The following table contains calculated values of the density, volume per atom and minimum direct gap for 17 crystals that contain mercury. The calculations were performed in the unnamed plane-wave code with r2SCAN.

| crystal | structure | density (g/cm³) | volume per atom (Å³) | minimum direct gap (eV) |
|---|---|---|---|---|
| Na4HgSb2 | R-3m | 3.8 | 33.73 | 1.2 |
| Mg2Zn2HgSe5 | I-4m2 | 5.1 | 25.41 | 1.4 |
| AlGaHgSe4 | I-4 | 5.6 | 26.15 | 1.8 |
| Zn3Hg2S5 | R3m | 5.7 | 21.98 | 0.7 |
| CdHgSnSe3 | P3m1 | 5.8 | 31.94 | 0.8 |
| Cd4HgTe3Se2 | R3m | 6.0 | 32.69 | 0.3 |
| Cd4HgTe5 | Imm2 | 6.1 | 35.31 | 0.8 |
| Cd3Hg2Se2S3 | R3m | 6.1 | 27.00 | 0.2 |
| MgZn2Hg2Te5 | I-4m2 | 6.1 | 32.30 | 0.7 |
| Mg3HgO4 | P2/m | 6.5 | 10.77 | 0.7 |
| MgCdHg3Te5 | Imm2 | 6.5 | 35.11 | 0.4 |
| Zn3Hg2Se5 | Imm2 | 6.5 | 25.20 | 0.6 |
| HgPbTe2 | P-4m2 | 6.6 | 41.58 | 1.1 |
| HgCdSe2 | Pmn2_1 | 6.7 | 29.20 | 0.2 |
| HgPbTeSe | P3m1 | 6.7 | 38.03 | 0.6 |
| HgZnTe2 | P3m1 | 6.8 | 31.92 | 0.4 |
| CaMg2Hg3O6 | C2/m | 7.5 | 14.51 | 2.8 |

Comparing volume per atom with minimum direct gap across the table does not reveal a consistent trend. At 41.58 Å³, the volume per atom of HgPbTe2 is the largest in this set. That of Mg3HgO4, at 10.77 Å³, is the smallest.